Calculated band gaps of crystals of space group I4/mmm that contain bismuth

For 6 crystals of space group I4/mmm that contain bismuth, the table shows the band gaps. These were obtained from WC calculations in FLEUR. Before these calculations, the structures were relaxed with PBEsol. The column with the mean atomic mass is not a computed result. It is derived from the formula.

```
crystal   band gap (eV)  mean atomic mass (u)
Ca4Bi2O           0.739                    85
MgReBiSb          0.000                   135
SrFe2Bi2          0.000                   123
Bi2SeO2           0.449                   106
Bi2TeO2           0.000                   116
Bi2SO2            0.772                    96
```

Consider Bi2SO2 0.772 eV, Bi2SeO2 0.449 eV, Bi2TeO2 0.000 eV. Only one element changes, going down its group. The band gap drops each time. In most cases, a larger band gap goes with a lower mean atomic mass. Compare Bi2SO2 with Ca4Bi2O. The band gap is larger for Bi2SO2 (0.772 eV) than for Ca4Bi2O (0.739 eV). Still, the mean atomic mass of Bi2SO2 is higher, at 96 u against 85 u.